The values in the table were obtained from LDA calculations in SIESTA and cover the maximum zone-centre phonon frequency without LO shift, volume per atom and minimum optical phonon frequency of 12 crystals of three elements.

\begin{tabular}{lrrrr}
\hline
crystal & structure & max. phonon at Γ, no LO shift (cm⁻¹) & volume per atom (Å³) & min. optical phonon at Γ (cm⁻¹) \\
\hline
InCuO2 & P6\_3/mmc & 736.2 & 13.303 & 24.90 \\
ZrNbO4 & R-3m & 589.6 & 10.340 & 123.25 \\
TaWS4 & P-6m2 & 424.1 & 17.583 & 31.62 \\
PtSnS4 & P2/m & 343.1 & 19.095 & 104.10 \\
InTlP2 & R3m & 322.2 & 26.003 & 43.14 \\
TaAlRu2 & Heusler & 308.5 & 14.082 & 174.06 \\
NbPBr & P-6m2 & 306.5 & 19.001 & 32.71 \\
SnSeS & P3m1 & 306.1 & 23.251 & 152.77 \\
AlTlSb2 & P-4m2 & 298.2 & 32.209 & 35.62 \\
Pt2TeS & R3m & 269.8 & 19.254 & 107.19 \\
Ge2SeS & P4/mmm & 137.3 & 20.546 & -101.79 \\
InTlI2 & P4/mmm & 89.0 & 33.834 & 28.31 \\
\hline
\end{tabular}

The volume per atom ranged from 10.340 Å³ for ZrNbO4 to 33.834 Å³ for InTlI2, so these two crystals had the smallest and the largest volume per atom in the set. Across the table, the maximum zone-centre phonon frequency without LO shift was generally lower for crystals whose volume per atom was larger. InTlP2 did not follow this tendency. Its volume per atom was larger than that of Pt2TeS (26.003 Å³ against 19.254 Å³), yet its maximum zone-centre phonon frequency without LO shift was higher, at 322.2 cm⁻¹ against 269.8 cm⁻¹. The 3 crystals that contain thallium had a mean volume per atom of 30.682 Å³, against 17.384 Å³ for the remaining crystals. We listed imaginary phonon frequencies as negative numbers in the table. A negative frequency therefore meant that the structure was not stable in this form.